Table: maximum atomic spin moment, distance to the site's neighbours and maximum gap near the Fermi level of aluminium-doped crystals

Calculated maximum atomic spin moment, distance to the site's neighbours and maximum gap near the Fermi level for 13 aluminium-doped crystals are tabulated here. Method: PBEsol, program: unnamed code.

```
crystal    crystal structure                                                               defect  max. spin moment of an atom (μB)  mean distance to neighbours (Å)  max. gap near the Fermi level (eV)
CuCSN                    R3m                                           Al-doped, cell of 52 atoms                              0.39                             1.73                                 1.0
CuSnF6                   P-1                                           Al-doped, cell of 32 atoms                              0.90                             1.85                                 2.3
In2SiGeO7                 Cm                                           Al-doped, cell of 44 atoms                              0.33                             1.78                                 2.2
SiO2                  C222_1                                           Al-doped, cell of 36 atoms                              0.12                             1.74                                 5.4
HfPbO3                   R3c                                           Al-doped, cell of 30 atoms                              0.16                             2.01                                 2.1
Si3N4                  I-43d                                           Al-doped, cell of 56 atoms                              0.05                             1.85                                 3.9
CuPN2                  I-42d                                           Al-doped, cell of 32 atoms                              0.20                             1.85                                 1.9
CsGeBr3                  R3m                                           Al-doped, cell of 35 atoms                              0.14                             2.60                                 1.2
Sr3GeO5                P-43m                                           Al-doped, cell of 36 atoms                              0.23                             1.77                                 2.8
Si5GeN8                  I-4                                           Al-doped, cell of 56 atoms                              0.05                             1.88                                 3.4
CoF2                P4_2/mnm  Al-doped, −1.6% biaxial strain in the (001) plane, cell of 24 atoms                              2.47                             1.82                                 0.2
MnH4Cl2O2               C2/m                                           Al-doped, cell of 36 atoms                              3.80                             1.89                                 1.0
SiGeO4                    C2                                           Al-doped, cell of 36 atoms                              0.18                             1.74                                 3.8
```

Of all entries, Al-doped SiO2 has the largest maximum gap near the Fermi level at 5.4 eV, while Al-doped CoF2 has the smallest at 0.2 eV. The maximum atomic spin moment tends to fall as the maximum gap near the Fermi level rises, with some exceptions. Not every pair follows this. For Al-doped CuSnF6 the maximum gap near the Fermi level is 2.3 eV, for Al-doped CsGeBr3 it is 1.2 eV, yet the maximum atomic spin moment of Al-doped CuSnF6, at 0.90 μB, is larger than the 0.14 μB of Al-doped CsGeBr3. Averaged over the 5 crystals that contain silicon, the maximum gap near the Fermi level is 3.7 eV, against 1.6 eV for the remaining ones.